Calculated maximum shift of a host atom and defect formation energy for point defects in crystals that contain silicon

Here we have 16 point defects in crystals that contain silicon, and the table gives their maximum shift of a host atom and defect formation energy as we calculate them with PBE in GPAW.

\begin{tabular}{lrrrr}
\hline
crystal & crystal structure & defect & max. shift of a host atom (Å) & defect formation energy (eV) \\
\hline
WSi2 & I4/mmm & W-on-Si antisite, cell of 27 atoms & 0.036 & 3.304 \\
Si4Ge3 & Cm & Ge-on-Si antisite (site 4 of 8), cell of 28 atoms & 0.047 & -0.036 \\
Si5SnC6 & P3m1 & H interstitial, cell of 37 atoms & 0.158 & 2.224 \\
Si2SnC3 & P3m1 & Sn vacancy, cell of 23 atoms & 0.173 & 4.516 \\
ZrHfSi2O8 & I-4 & Hf-on-Si antisite (site 2 of 2), cell of 24 atoms & 0.276 & -1.095 \\
Si2Ge & Cm & Ge vacancy (site 4 of 4), cell of 35 atoms & 0.456 & 3.201 \\
SiGe & Pmm2 & Ge vacancy (next to 1 Ge and 3 Si), cell of 31 atoms & 0.468 & 3.310 \\
Si5Ge7 & Cm & H interstitial, cell of 25 atoms & 0.525 & 1.394 \\
Si11Ge & P3m1 & Si vacancy (site 9 of 11), cell of 35 atoms & 0.528 & 3.457 \\
Si3Ge4Sn & P3m1 & Ge vacancy (site 4 of 4), cell of 31 atoms & 0.639 & 2.860 \\
Si3Ge3N8 & Imm2 & Si vacancy (6-fold site), cell of 27 atoms & 0.668 & 8.238 \\
MoSiC2 & P3m1 & C interstitial, cell of 33 atoms & 0.747 & 1.858 \\
Si5Ge2C3 & Cm & Ge interstitial, cell of 31 atoms & 1.198 & 4.530 \\
Si3Ge & P2/m & Si interstitial, cell of 33 atoms & 1.431 & 3.389 \\
SiGe2 & Pm & Si vacancy (site 1 of 4), cell of 23 atoms & 1.773 & 2.247 \\
Si6Ge5Sn & P3m1 & Ge interstitial, cell of 37 atoms & 2.247 & 2.469 \\
\hline
\end{tabular}

The defect formation energy runs from -1.095 eV for the Hf-on-Si antisite in ZrHfSi2O8 up to 8.238 eV for the Si vacancy in Si3Ge3N8. Knowing the maximum shift of a host atom of a crystal here tells us little about its defect formation energy.

All defects here carry no charge. Their energies refer to atoms exchanged with the pure elements.